Calculated band gap, density and volume per atom of crystals of space group P3m1 that contain sulfur

The band gap, density and volume per atom in this table rest on calculations with r2SCAN in VASP and cover 18 crystals of space group P3m1 that contain sulfur.

```
crystal,band gap (eV),density (g/cm³),volume per atom (Å³)
Mg3Se2S,3.37,2.918,24.9
MgZn2SeS2,2.27,3.821,21.6
Ba3AsPS8,1.73,3.737,26.5
ZnBeHgS3,1.32,5.215,19.7
AgGaS2,1.21,5.325,18.8
Mn4Hg2SeS5,0.30,4.936,24.1
Sn3TeSeS,0.28,5.803,28.4
ZnHg2PbTe2S2,0.23,6.714,30.7
MgHg5Se3S3,0.00,6.904,27.3
ZrHfSO,0.00,8.999,14.7
ZnHgTeS,0.00,6.482,27.3
Hg3SeS2,0.00,7.547,27.3
CuHgSeS,0.00,6.806,22.9
ReWMoS9,0.00,3.866,27.0
Zn3HgTe2S2,0.00,5.833,25.5
Cu2TeS,0.00,5.765,20.7
Hg6TeSe3S2,0.00,7.671,29.4
NaCu4SeS3,0.00,4.816,17.3
```

No crystal here exceeds ZrHfSO in density (8.999 g/cm³), and none falls below Mg3Se2S (2.918 g/cm³). Crystals with a higher density tend to have a smaller band gap, though not in every case. Sn3TeSeS runs against this trend. Its density is higher than that of ReWMoS9 (5.803 g/cm³ against 3.866 g/cm³), yet its band gap is larger (0.28 eV against 0.00 eV). The density hardly differs between MgZn2SeS2 and ReWMoS9, at 3.821 g/cm³ and 3.866 g/cm³, while the band gap differs clearly, at 2.27 eV and 0.00 eV. Among the crystals that contain mercury, 9 in number, the density averages 6.456 g/cm³. Among the rest it averages 5.006 g/cm³.